The band gaps below were calculated for 8 crystals of space group Cm with PBE, using GPAW 26.7.0. All crystal structures had first been relaxed with PBEsol. The column of mean atomic mass follows directly from each formula.

```
crystal,mean atomic mass (u),band gap (eV)
Si10GeSn,39.35,0.3
K3Na3Cu6As4,54.20,0.8
Si4Ge3Pb2C3,65.06,0.0
AlGaIn2Se6,80.02,1.0
YAlO3,32.78,3.6
SnGeSiC,57.86,0.0
Ga3Sb3As4P2,78.01,0.0
Al2GaInSb4,90.69,0.4
```

For the 3 crystals that contain aluminium, the mean band gap comes to 1.7 eV. The remaining crystals give 0.2 eV. In this table, mean atomic mass and band gap show no clear relation.